### Ionisation energy and mean nearest-neighbour distance for a set of films with (110) faces

Given below are ionisation energy and mean nearest-neighbour distance of 20 films with (110) faces, as calculated with PBE using Quantum ESPRESSO.

```
crystal         crystal structure                     film  ionisation energy (eV)  mean nearest-neighbour distance (Å)
SiGeO4(110)                C222_1                   15.2 Å                     8.2                                 1.65
Si4SeO7(110)                    –  12 Å, Se at the surface                     6.6                                 1.66
TiSiO4(110)                I4_1md                    8.8 Å                     7.7                                 1.76
NbCrO4(110)                I4_1md                    9.4 Å                     6.0                                 1.90
ZrHfO4(110)                I4_1/a                    7.2 Å                     5.9                                 2.02
Ba2CaOsO6(110)              Fm-3m                    6.0 Å                     3.2                                 2.12
YN(110)                 rock salt                    3.5 Å                     2.7                                 2.16
Y2Sc2InN5(110)             I4/mmm                    4.8 Å                     3.3                                 2.21
NaAgO(110)           half-Heusler                    8.1 Å                     3.5                                 2.22
YScInN3(110)                 I4mm                    9.5 Å                     3.7                                 2.25
GaP(110)              zinc blende                    3.9 Å                     5.6                                 2.31
InCuSe2(110)                I-42d                    6.2 Å                     5.2                                 2.44
AlAs(110)             zinc blende                   16.2 Å                     5.3                                 2.47
KAg3Se2(110)                 C2/m                    4.2 Å                     4.8                                 2.62
GeSnSe2(110)               Cmc2_1                    8.3 Å                     4.6                                 2.63
CdSe(110)             zinc blende                    6.6 Å                     5.6                                 2.63
CsKF2(110)                 P4/mmm                   11.7 Å                     5.3                                 2.77
CaSe(110)               rock salt                    4.2 Å                     5.0                                 2.79
Cs2PbCl6(110)               Fm-3m                    3.8 Å                     7.1                                 2.79
InBi(110)             zinc blende                    9.7 Å                     4.2                                 2.95
```

No clear relation between the ionisation energy and the mean nearest-neighbour distance is seen in this table. The largest mean nearest-neighbour distance is found for InBi(110) (2.95 Å), the smallest for SiGeO4(110) (1.65 Å).